Table of volume per atom, band gap, density and effective electron mass for crystals of space group Immm that contain nitrogen

We calculated the volume per atom, band gap, density and effective electron mass of 12 crystals of space group Immm that contain nitrogen. The method was PBE. The program was VASP 6.6.1. The results are collected in the table below.

| crystal | volume per atom (Å³) | band gap (eV) | density (g/cm³) | electron mass (mₑ) |
|---|---|---|---|---|
| YAl4N5 | 9.9 | 1.6 | 4.484 | 0.5 |
| Sc3Al2N5 | 10.4 | 0.5 | 4.117 | 0.3 |
| Lu2Al3N5 | 10.7 | 1.4 | 7.761 | 0.4 |
| Sc2GaN3 | 11.0 | 0.9 | 5.061 | 0.4 |
| YGa2N3 | 11.6 | 0.8 | 6.450 | 0.1 |
| Sc6InN7 | 11.8 | 0.4 | 4.870 | 0.3 |
| Sc4InN5 | 11.8 | 0.6 | 5.113 | 0.3 |
| La3Si2N3O4 | 12.1 | 1.0 | 6.646 | 0.5 |
| La3Ge2N3O4 | 13.0 | 0.3 | 7.116 | 0.3 |
| Lu2In3N5 | 13.2 | 0.4 | 9.598 | 0.1 |
| Y2InN3 | 14.2 | 1.3 | 6.509 | 0.4 |
| La3Sn2N3O4 | 14.9 | 1.1 | 7.059 | 0.5 |

The band gap is largest for YAl4N5. Its value is 1.6 eV. The band gap is smallest for La3Ge2N3O4. Its value is 0.3 eV. A pattern appears when we sort by effective electron mass. As the effective electron mass becomes larger, the band gap mostly becomes larger. Some crystals may break the pattern.

Not every crystal follows this trend. Compare Sc6InN7 with YGa2N3. Sc6InN7 has the larger effective electron mass of the two, 0.3 mₑ against 0.1 mₑ. Yet its band gap is smaller, 0.4 eV against 0.8 eV. The series La3Si2N3O4 1.0 eV, La3Ge2N3O4 0.3 eV, La3Sn2N3O4 1.1 eV shows no steady trend. Going down the group, the band gap changes direction along the way. Let us compare averages. The 3 crystals that contain yttrium have a mean band gap of 1.2 eV. The rest have a mean band gap of 0.7 eV.